### Table of formation energy and lattice parameter a for crystals with the Heusler structure

Here you find 9 crystals with the Heusler structure. For each of them, the formation energy and lattice parameter a were calculated with PET-OMat-S in UPET, and the table shows the results.

```
crystal  formation energy (eV/atom)  a (Å)
AlCu2Ag                     −0.0748  6.077
Ti2CuMo                     −0.1153  6.227
GaCu2Au                     −0.0824  6.123
MgZn2Pd                     −0.3673  6.273
Ac2ZnSn                     −0.4505  8.028
VNi2Sb                      −0.0427  6.067
Li2TlAg                     −0.2391  6.608
AlCo2Ru                     −0.1431  5.842
InCo2Ge                      0.1018  6.067
```

With 0.1018 eV/atom, the formation energy of InCo2Ge is the highest in this table. The formation energy of Ac2ZnSn, −0.4505 eV/atom, is the lowest. Crystals with a higher formation energy tend to have a smaller lattice parameter a. One exception is AlCu2Ag, whose formation energy of −0.0748 eV/atom is higher than the −0.1431 eV/atom of AlCo2Ru, whilst its lattice parameter a, 6.077 Å, is larger than 5.842 Å.